### Crystals of space group Pm that contain oxygen: density, lattice parameter a and minimum optical phonon frequency

This record gives calculated density, lattice parameter a and minimum optical phonon frequency for 7 crystals of space group Pm that contain oxygen. The calculations were run in UPET 0.3.1 with PET-OMAD-S.

| crystal | density (g/cm³) | a (Å) | min. optical phonon at Γ (cm⁻¹) |
|---|---|---|---|
| WSiO5 | 5.1 | 4.99 | 134 |
| Li6MoSiO8 | 2.9 | 4.96 | 132 |
| Nb2SbPO10 | 4.3 | 4.73 | -223 |
| Ta2NbBiO10 | 6.7 | 3.93 | -42 |
| Nb2BiSbO10 | 5.7 | 3.88 | -65 |
| MoSnO5 | 5.2 | 3.78 | -232 |
| CrSnO5 | 4.8 | 3.64 | -351 |

Crystals with a higher minimum optical phonon frequency generally had a larger lattice parameter a as well. Ta2NbBiO10 and Nb2SbPO10 went against this trend. Ta2NbBiO10 had the higher minimum optical phonon frequency of the two (-42 cm⁻¹ against -223 cm⁻¹), yet its lattice parameter a was smaller: 3.93 Å against 4.73 Å. The upper end of the minimum optical phonon frequency range was 134 cm⁻¹, for WSiO5. The lower end was -351 cm⁻¹, for CrSnO5. The phonon frequencies were tabulated with imaginary values listed as negative numbers. Where a negative frequency appeared, the structure was judged not to be stable in this form.